Lattice parameter a, formation energy and band gap for a set of crystals of space group R3m that contain tellurium

Please find below the lattice parameter a, formation energy and band gap of 9 crystals of space group R3m that contain tellurium, which I calculated with PBE+D3 in SIESTA 5.4.2. The mean atomic mass is simply derived from the formula and is not a calculated result.

| crystal | a (Å) | formation energy (eV/atom) | mean atomic mass (u) | band gap (eV) |
|---|---|---|---|---|
| Mg5Te4Se | 4.500 | −0.9258 | 71.1 | 2.1 |
| MgZn4Te5 | 4.399 | −0.4035 | 92.4 | 1.4 |
| Zn5Te4Se | 4.302 | −0.3458 | 91.6 | 0.8 |
| ZnCdTeSe | 4.365 | −0.4527 | 96.1 | 0.8 |
| MgHgTeSe | 4.436 | −0.6640 | 107.9 | 0.5 |
| Cd5Te4Se | 4.569 | −0.3873 | 115.1 | 0.5 |
| Hg6PbTe7 | 4.687 | −0.1482 | 164.6 | 0.0 |
| CdHgTeS | 4.416 | −0.3293 | 118.2 | 0.0 |
| Hg5Te4Se | 4.595 | −0.1807 | 159.2 | 0.0 |

There is a general tendency for the mean atomic mass to be higher where the lattice parameter a is larger. An exception can be seen in Mg5Te4Se, whose lattice parameter a (4.500 Å) is larger than that of ZnCdTeSe (4.365 Å), while its mean atomic mass (71.1 u) is lower than that of ZnCdTeSe (96.1 u). The series Zn5Te4Se 4.302 Å, Cd5Te4Se 4.569 Å, Hg5Te4Se 4.595 Å varies a single element down its group, and the lattice parameter a grows with each step.

I should add that these calculations say nothing about whether every one of these crystals can be made. Some are known only on paper.